**Calculated net spin moment per atom and formation energy of crystals of three elements**

The table lists the net spin moment per atom and formation energy of 14 crystals of three elements, calculated with PBE+U in VASP. The mean atomic mass is given for reference. It comes from the formula, not from the calculations.

| crystal | net moment per atom (μB) | mean atomic mass (u) | formation energy (eV/atom) |
|---|---|---|---|
| Eu2Zn3Ir (P6_3/mmc) | 2.388 | 115 | -0.34 |
| EuInIr (Pnma) | 2.346 | 153 | -0.41 |
| Eu3Zn5Fe (R-3) | 2.213 | 93 | -0.06 |
| EuGa9Fe2 (P6/mmm) | 0.578 | 74 | -0.26 |
| CdNi5O8 (P1) | 0.143 | 38 | -1.05 |
| VS2O6 (P2_1/c) | 0.111 | 23 | -1.85 |
| Sr4Ni3F14 (P-62m) | 0.095 | 38 | -3.39 |
| Co5PdO8 (R-3m) | 0.071 | 38 | -1.24 |
| GdGaB4 (Cmmm) | 0.000 | 45 | -0.26 |
| Mn2GeO4 (P2_12_12_1) | 0.000 | 35 | -2.11 |
| Rb4Fe2O5 (C2/c) | 0.000 | 49 | -1.68 |
| Nb2Ni2O7 (I4_1/amd) | 0.000 | 38 | -2.12 |
| Ni2Sb3O7 (Cmc2_1) | 0.000 | 50 | -1.43 |
| K4V2O5 (C2/c) | 0.000 | 31 | -2.00 |

Eu3Zn5Fe has the highest formation energy in the table, -0.06 eV/atom, and Sr4Ni3F14 the lowest, -3.39 eV/atom. As a rule, the formation energy is higher for the crystals whose mean atomic mass is higher.

One exception is Sr4Ni3F14 against VS2O6: Sr4Ni3F14 has the higher mean atomic mass (38 u against 23 u), yet its formation energy is lower (-3.39 eV/atom against -1.85 eV/atom). The 4 crystals that contain europium have a mean formation energy of -0.27 eV/atom. The others average -1.71 eV/atom.